The following table presents the lattice parameter a, density and density of states near the Fermi level of 13 crystals of space group P4mm that contain platinum, as calculated with PBEsol using GPAW.

| crystal | a (Å) | density (g/cm³) | DOS within 0.2 eV of the Fermi level (states/eV per atom) |
|---|---|---|---|
| Al3NiCuPt | 2.9874 | 8.4 | 0.30 |
| PdPtRuSi3 | 2.9916 | 10.0 | 0.41 |
| TiNb2Cu6Pt | 2.7406 | 10.0 | 0.79 |
| Al3NiPtIr | 2.9354 | 11.0 | 0.31 |
| Fe3CoNiPt | 2.6460 | 11.2 | 0.97 |
| PdPtIrSi3 | 2.9759 | 11.6 | 0.58 |
| MnFe2Ni5Pt2 | 2.6147 | 11.9 | 1.30 |
| MnFe2Co5Pt2 | 2.8007 | 11.9 | 0.96 |
| MnCoPdPt | 2.7227 | 12.7 | 0.90 |
| PtRhMo2 | 2.7180 | 13.7 | 0.65 |
| LuTaZnPt | 3.2971 | 14.4 | 0.68 |
| FeCo2Ni2Pt3 | 2.6616 | 14.6 | 1.25 |
| MnCo2Ni2Pt3 | 2.6629 | 14.7 | 1.41 |

- Crystals with a higher density of states near the Fermi level generally have a smaller lattice parameter a, although the relation is not strict.
- A counterexample is provided by LuTaZnPt and Al3NiPtIr. With a density of states near the Fermi level of 0.68 states/eV per atom, LuTaZnPt exceeds the 0.31 states/eV per atom of Al3NiPtIr in this respect, yet its lattice parameter a is larger: 3.2971 Å, as opposed to 2.9354 Å for Al3NiPtIr.
- A comparison of averages gives a mean lattice parameter a of 2.6807 Å for the 4 crystals that contain iron, against 2.8924 Å for all other entries.